## Mean nearest-neighbour distance and maximum zone-centre phonon frequency without LO shift in a set of crystals with the rock-salt structure

This table collects calculated mean nearest-neighbour distance and maximum zone-centre phonon frequency without LO shift for 12 crystals with the rock-salt structure, obtained with PET-OMAD-S in UPET.

| crystal | mean nearest-neighbour distance (Å) | max. phonon at Γ, no LO shift (cm⁻¹) |
|---|---|---|
| AlP | 2.514 | 245.3 |
| CaS | 2.817 | 229.2 |
| TiN | 2.101 | 533.1 |
| LuBi | 3.101 | 98.9 |
| ZrP | 2.617 | 328.9 |
| GaAs | 2.653 | 127.8 |
| VSi | 2.415 | 436.1 |
| AlSb | 2.845 | 169.4 |
| BiTe | 3.194 | 108.0 |
| LaSb | 3.244 | 108.3 |
| LiH | 1.983 | 540.9 |
| AlAs | 2.621 | 180.6 |

The mean nearest-neighbour distance of LaSb, 3.244 Å, is the largest value in the table, and that of LiH, 1.983 Å, is the smallest. Crystals with a larger mean nearest-neighbour distance mostly have a lower maximum zone-centre phonon frequency without LO shift. Compared with LuBi, LaSb has a larger mean nearest-neighbour distance (3.244 Å against 3.101 Å) but a higher maximum zone-centre phonon frequency without LO shift (108.3 cm⁻¹ against 98.9 cm⁻¹), which runs against the trend. For AlP 2.514 Å, AlAs 2.621 Å, AlSb 2.845 Å, one element goes down its group from crystal to crystal, and each step raises the mean nearest-neighbour distance.